# Table of band gap, volume per atom and formation energy for crystals of space group Pmm2 that contain sulfur

For 9 crystals of space group Pmm2 that contain sulfur, the band gap, volume per atom and formation energy were calculated with PBEsol in VASP 6.6.1. The results are listed in the table below. The mean atomic masses are determined by the formulas, not by the calculations.

```
crystal       mean atomic mass (u)  band gap (eV)  volume per atom (Å³)  formation energy (eV/atom)
SrZr2PbS6                     67.0           0.59                24.937                       -1.38
CaZr2PbS6                     62.2           0.65                24.963                       -1.32
ZrHfSiGeS2                    72.4           0.00                16.692                       -1.26
MgZr2PbS6                     60.6           1.38                27.085                       -1.14
BaMnTeS                       88.0           0.00                28.038                       -1.03
Zr2CdPbS6                     69.4           0.57                25.608                       -0.93
Zn4Te3S                       84.5           0.90                25.551                       -0.47
ZnPbSeS                       95.9           0.00                24.931                       -0.41
Hg2Pb2Te2SeS                 147.7           0.00                35.544                       -0.14
```

Crystals with a larger band gap tend to have a lower mean atomic mass. Compare Zn4Te3S (band gap 0.90 eV, mean atomic mass 84.5 u) with SrZr2PbS6 (band gap 0.59 eV, mean atomic mass 67.0 u). The band gap is larger for Zn4Te3S, but the mean atomic mass is higher, contrary to the tendency. In the series MgZr2PbS6 1.38 eV, CaZr2PbS6 0.65 eV, SrZr2PbS6 0.59 eV, one element is replaced at each step by the next element down its group, and the band gap decreases every time. The band gaps given here were calculated with PBEsol and are therefore usually smaller than measured ones.